For 8 crystals of space group C2/c, the density, lattice thermal conductivity at 300 K and band gap were calculated with r2SCAN in the unnamed plane-wave code and are given in the table.

| crystal | density (g/cm³) | lattice thermal conductivity at 300 K (W/(m K)) | band gap (eV) |
|---|---|---|---|
| LuBiO4 | 9.75 | 3.6 | 0.99 |
| LaTaO4 | 7.69 | 3.8 | 4.63 |
| ScTaO4 | 7.29 | 4.3 | 4.27 |
| LaBiO4 | 7.67 | 4.5 | 1.45 |
| LuTaO4 | 9.82 | 5.6 | 4.62 |
| AsO2 | 5.67 | 7.1 | 2.61 |
| SbO2 | 6.61 | 10.8 | 2.82 |
| Sc2InN3 | 5.78 | 11.7 | 1.76 |

Sc2InN3 has the highest lattice thermal conductivity at 300 K in the set, 11.7 W/(m K), while LuBiO4 has the lowest lattice thermal conductivity at 300 K, 3.6 W/(m K). A higher lattice thermal conductivity at 300 K mostly goes with a lower density in this table. Compared with LaTaO4, LuTaO4 goes against the tendency. Its lattice thermal conductivity at 300 K is higher (5.6 W/(m K) against 3.8 W/(m K)), but its density is higher (9.82 g/cm³ against 7.69 g/cm³).